## Computed Young's modulus and electron mean free path at 300 K for crystals that contain carbon

Table 1 lists the Young's modulus and electron mean free path at 300 K of 9 crystals that contain carbon, calculated at the PBEsol level with the unnamed code.

```
crystal,structure,Young's modulus (GPa),electron mean free path at 300 K (nm)
ZrC,rock salt,413.4,22.1
Ti3AlC2,P6_3/mmc,320.2,12.2
Zr3HfAl2C2,P3m1,240.9,10.8
Zr4C3O,Cmmm,397.3,9.7
Zr3TaC4,Pm-3m,466.5,8.6
TiVMoC2,R3m,357.1,7.6
TaC,rock salt,560.6,4.8
Ta3NbC4,P4/mmm,534.4,4.5
W2C,P-31m,470.1,2.7
```

The Young's modulus ranges from 240.9 GPa for Zr3HfAl2C2 to 560.6 GPa for TaC. Crystals with a longer electron mean free path at 300 K tend to have a lower Young's modulus. For ZrC and Zr3HfAl2C2, the trend does not hold: the electron mean free path at 300 K is 22.1 nm for ZrC and 10.8 nm for Zr3HfAl2C2, whereas the Young's modulus is 413.4 GPa and 240.9 GPa, respectively, so the Young's modulus of ZrC is higher. A mean Young's modulus of 520.5 GPa is found for the 3 crystals that contain tantalum, and one of 366.5 GPa for all others.